Calculated work function and surface energy are given for 9 films that contain palladium. The calculations were done with PBEsol in the unnamed code.

\begin{tabular}{lrrrr}
\hline
crystal & crystal structure & film & work function (eV) & surface energy (J/m²) \\
\hline
SrPdP(11-20) & P6\_3/mmc & 8.2 Å & 3.6 & 1.173 \\
GaNiPdAs(010) & Pmn2\_1 & 16.9 Å & 4.9 & 1.504 \\
ThPd(001) & Pnma & 8.7 Å & 3.2 & 1.563 \\
Pd3Sn(311) & Cu3Au type & 3.6 Å & 4.8 & 1.683 \\
PdPt(101) & P4/mmm & 9.0 Å & 5.6 & 1.769 \\
Cu4Pd(010) & I4/m & 5.5 Å & 4.8 & 1.842 \\
Cu3Pd(311) & Cu3Au type & 4.4 Å & 4.8 & 1.942 \\
Ni3Pd2PtSi3(010) & Amm2 & 21.0 Å & 4.8 & 2.006 \\
Ni5Pd(100) & C2/m & 11.3 Å & 4.7 & 2.460 \\
\hline
\end{tabular}

At the top of the range in surface energy stands Ni5Pd(100), with 2.460 J/m². At the bottom stands SrPdP(11-20), with 1.173 J/m². In this table, no clear relation is seen between surface energy and work function.